Calculated work function and mean nearest-neighbour distance of films that contain silver

Using SIESTA 5.4.2, I obtained the work function and mean nearest-neighbour distance of 10 films that contain silver at the PBE level. These calculated values are listed in the table.

| crystal | crystal structure | film | work function (eV) | mean nearest-neighbour distance (Å) |
|---|---|---|---|---|
| AgAu(11-20) | – | 9 Å, Ag at the surface | 4.4 | 2.8557 |
| Li2Ag5(100) | C2/m | 9.6 Å | 3.4 | 2.7543 |
| Ag3Sn(100) | – | 7 Å, Ag at the surface | 4.4 | 2.9327 |
| AgAuPdSn(11-20) | – | 8 Å, Ag at the surface | 4.5 | 2.7822 |
| AlAg(11-20) | R-3m | 5.9 Å | 3.8 | 2.6943 |
| In2Ag(0001) | – | 7 Å, In at the surface | 3.5 | 2.8521 |
| Cu2Ag(0001) | – | 7 Å, Cu at the surface | 4.5 | 2.7361 |
| TiAg(0001) | – | 9 Å, Ag at the surface | 3.7 | 2.8246 |
| Ag2F(11-20) | CdI2 type | 7.6 Å | 4.3 | 2.4590 |
| LiGaAgPTe(110) | – | 10 Å, Ag at the surface | 4.9 | 2.5590 |

In this set, the work function is largest for LiGaAgPTe(110) and smallest for Li2Ag5(100), at 4.9 eV and 3.4 eV respectively. I see no systematic connection between the work function and the mean nearest-neighbour distance in these data. A similar mean nearest-neighbour distance does not imply a similar work function here. The mean nearest-neighbour distance of AgAu(11-20) is 2.8557 Å and that of In2Ag(0001) is 2.8521 Å, but their work functions are 4.4 eV and 3.5 eV.